### Computed volume per atom, elastic constant C11 and elastic constant C12 across crystals of three elements

The table below lists volume per atom, elastic constant C11 and elastic constant C12 for 12 crystals of three elements. All values were calculated with PBEsol in the unnamed plane-wave code.

| crystal | volume per atom (Å³) | C11 (GPa) | C12 (GPa) |
|---|---|---|---|
| ScCuTe2 (I-42d) | 29.38 | 63.0 | 48 |
| Ga3Sb2P (I-4m2) | 25.51 | 113.6 | 23 |
| BaMo3Te3 (P6_3/m) | 25.06 | 72.5 | 35 |
| GaInP2 (P3m1) | 22.69 | 127.0 | 49 |
| TiSF2 (P4/mmm) | 17.33 | 245.0 | 16 |
| Sc3AuRu2 (P4/mmm) | 16.77 | 240.3 | 103 |
| ScIrAs (P-62m) | 16.12 | 310.9 | 125 |
| Zr3CN (R-3) | 14.57 | 324.2 | 150 |
| ScTaO4 (I-4m2) | 13.05 | 396.4 | 102 |
| Ti2Co3Ir3 (R-3m) | 12.76 | 529.7 | 179 |
| AlNi5As (P4/mmm) | 11.75 | 280.1 | 139 |
| TiMoN2 (P312) | 9.60 | 538.9 | 209 |

In this set, the elastic constant C12 spans 16 GPa (TiSF2) to 209 GPa (TiMoN2). The volume per atom and the elastic constant C12 broadly move in opposite directions: where the volume per atom is larger, the elastic constant C12 is mostly lower. Compare ScCuTe2 and TiSF2: the volume per atom is larger for ScCuTe2 (29.38 Å³ against 17.33 Å³), while the elastic constant C12 of ScCuTe2 is higher (48 GPa against 16 GPa).